### Overview of mean nearest-neighbour distances in crystals that contain antimony

The table lists the mean nearest-neighbour distances of 13 crystals that contain antimony, calculated with PBE in VASP 6.6.1. The mean atomic mass is not a calculated result but follows directly from the formula.

| crystal | mean atomic mass (u) | mean nearest-neighbour distance (Å) |
|---|---|---|
| YSbTe4 (P-6m2) | 120 | 3.095 |
| KBa4Sb3O (I4/mcm) | 108 | 2.894 |
| Sc2GaIn2Sb5 (Imm2) | 100 | 2.806 |
| LuNiSb (half-Heusler) | 118 | 2.719 |
| Al2Ga3InSb6 (Cm) | 92 | 2.703 |
| Cu3Pt3SnSb (Pmm2) | 127 | 2.703 |
| Ni2WSb (Heusler) | 106 | 2.663 |
| Ga3In2Sb2As3 (Imm2) | 91 | 2.612 |
| Ni2BiSb (P-6m2) | 112 | 2.604 |
| Ga3BiSbP (Imm2) | 95 | 2.587 |
| YCd4SbO4 (P4/mmm) | 72 | 2.346 |
| Co2SbAsS2 (P2_1) | 63 | 2.335 |
| Cs2Na2Sb2O5 (Cm) | 58 | 2.195 |

Ranked by mean nearest-neighbour distance, the crystals largely follow the same ranking in mean atomic mass, but the match is not exact. The tendency does not hold for KBa4Sb3O and Cu3Pt3SnSb. Although KBa4Sb3O has a larger mean nearest-neighbour distance (2.894 Å against 2.703 Å), its mean atomic mass is lower (108 u against 127 u). Across the table, YSbTe4 is at the top end of the mean nearest-neighbour distance range with 3.095 Å, and Cs2Na2Sb2O5 is at the bottom end with 2.195 Å.